Change in volume per atom and distance to the site's neighbours in point defects in crystals that contain nitrogen, computed values

Below are change in volume per atom and distance to the site's neighbours for 17 point defects in crystals that contain nitrogen. All numbers come from PBE calculations run in VASP.

| crystal | crystal structure | defect | change in volume (%) | mean distance to neighbours (Å) |
|---|---|---|---|---|
| Si3N4 | I-43d | 12.5% C | 2.29 | 1.8259 |
| B2PN | P-4m2 | 25% S | -0.50 | 1.9321 |
| AlGa2N3 | Cm | C-doped, cell of 36 atoms | 0.77 | 1.9700 |
| AlGaPN | P3m1 | C-doped, cell of 36 atoms | -0.14 | 2.0253 |
| Al2GaInN4 | Pm | 25% C | 3.69 | 2.0581 |
| YSc2Al2InN6 | P1 | 16.7% C | 0.46 | 2.1860 |
| Al3PN2 | P3m1 | 8.33% Cd | 0.77 | 2.1866 |
| InN | wurtzite | 5.56% C | 0.47 | 2.1895 |
| HfMoN2 | P-6m2 | 12.5% C | 0.36 | 2.2146 |
| WMoN2 | P3m1 | 25% B | 2.69 | 2.2290 |
| YScN2 | C2/m | 12.5% Ti | -2.69 | 2.2396 |
| MoN | P6_3/mmc | 6.25% O | 0.40 | 2.2403 |
| Zr3Sn3N8 | R-3m | O-doped, cell of 28 atoms | 0.81 | 2.2583 |
| TaNb3N4 | P-6m2 | Hf-doped, cell of 32 atoms | 0.51 | 2.2668 |
| Hf2CN | Pm | 8.33% V | -1.73 | 2.2803 |
| Hf4N3 | R3m | 6.25% Zr | 0.25 | 2.2851 |
| Sc2GaN3 | Immm | 6.67% Si | 6.70 | 2.5614 |

Between Si3N4 with 12.5% C (1.8259 Å) and Sc2GaN3 with 6.67% Si (2.5614 Å) lies the whole spread of distance to the site's neighbours in this table. Here the change in volume per atom gives no useful hint about the distance to the site's neighbours. Mean distance to the site's neighbours: 2.3290 Å for the 3 crystals that contain scandium, 2.1401 Å for all others.